### Young's modulus, maximum zone-centre phonon frequency without LO shift and bulk modulus across crystals of space group P2_1/c

The table lists Young's modulus, maximum zone-centre phonon frequency without LO shift and bulk modulus for 14 crystals of space group P2_1/c, calculated at the PBE level with VASP.

| crystal | Young's modulus (GPa) | max. phonon at Γ, no LO shift (cm⁻¹) | bulk modulus (GPa) |
|---|---|---|---|
| Mg3N2O8 | 104.8 | 1004.25 | 69.51 |
| GeS2O6 | 72.0 | 934.41 | 42.84 |
| HfGeO4 | 273.1 | 773.28 | 204.35 |
| ZrGeO4 | 254.3 | 750.67 | 194.73 |
| HfO2 | 255.2 | 737.08 | 204.25 |
| WMoC | 414.6 | 710.55 | 313.51 |
| Y2ZrCdO6 | 119.9 | 685.36 | 99.05 |
| TaPO | 101.0 | 623.01 | 149.65 |
| FeTeS | 173.7 | 336.38 | 110.91 |
| RuAs4 | 164.2 | 275.07 | 109.69 |
| BaMgTe4 | 26.7 | 206.95 | 27.98 |
| CaMgTe4 | 38.4 | 206.70 | 33.31 |
| RuSb4 | 71.7 | 191.40 | 78.59 |
| HgSb4 | 22.6 | 163.27 | 18.81 |

Young's modulus and bulk modulus tend to increase together across the table. An exception is Y2ZrCdO6: its Young's modulus is higher than that of TaPO (119.9 GPa against 101.0 GPa), yet its bulk modulus is lower (99.05 GPa against 149.65 GPa). Crystals that contain magnesium (3 in total) average 56.6 GPa in Young's modulus, the others 174.8 GPa. Extremes of Young's modulus: WMoC at 414.6 GPa and HgSb4 at 22.6 GPa.